**Results for crystals that contain zirconium: mean nearest-neighbour distance, formation energy and density**

For 9 crystals that contain zirconium, the mean nearest-neighbour distance, formation energy and density were computed with Quantum ESPRESSO using LDA. The values are collected in the table below. The column for mean atomic mass stands apart from the others, being derived from the formula rather than calculated. Volumes from LDA tend to be slightly smaller than measured ones, which makes the densities slightly too high.

| crystal | mean nearest-neighbour distance (Å) | formation energy (eV/atom) | mean atomic mass (u) | density (g/cm³) |
|---|---|---|---|---|
| ZrHf2Si2SnO12 (C2) | 1.74 | −3.03 | 45.28 | 3.830 |
| Zr2TiN3 (P-3m1) | 2.19 | −2.15 | 45.39 | 7.002 |
| ZrCdO3 (R-3) | 2.07 | −2.76 | 50.33 | 6.564 |
| Sr2ZrHfO6 (I4/m) | 2.16 | −3.73 | 54.09 | 6.787 |
| Zr5Si2C3 (R-3m) | 2.38 | −0.89 | 54.83 | 6.091 |
| ZrS (NiAs type) | 2.60 | −1.88 | 61.64 | 6.100 |
| ZrHfNi2Si4 (Pm) | 2.42 | −0.69 | 62.43 | 7.620 |
| ZrTaSi2 (R-3m) | 2.57 | −0.44 | 82.09 | 7.851 |
| CaZrAl2Pb2 (I4mm) | 2.94 | −0.27 | 99.94 | 7.475 |

Broadly speaking, density and mean atomic mass move together: the crystals whose density is higher mostly show a higher mean atomic mass. Counter to this trend, the density of Zr2TiN3 (7.002 g/cm³) is higher than that of Zr5Si2C3 (6.091 g/cm³), and yet the mean atomic mass of Zr2TiN3 (45.39 u) is lower than that of Zr5Si2C3 (54.83 u).

Of the two, Zr5Si2C3 has both the heavier atoms and the lower density. The volume per atom resolves this: 14.948 Å³ for Zr5Si2C3, 10.764 Å³ for Zr2TiN3. With density defined as mass over volume per atom, the larger room per atom in Zr5Si2C3 accounts for the difference. Similar as they are in density (7.620 g/cm³ for ZrHfNi2Si4, 7.475 g/cm³ for CaZrAl2Pb2), these two crystals are far apart in mean atomic mass (62.43 u and 99.94 u). Taken together, the 3 crystals that contain oxygen reach a mean density of 5.727 g/cm³. For the remaining crystals the mean is 7.023 g/cm³.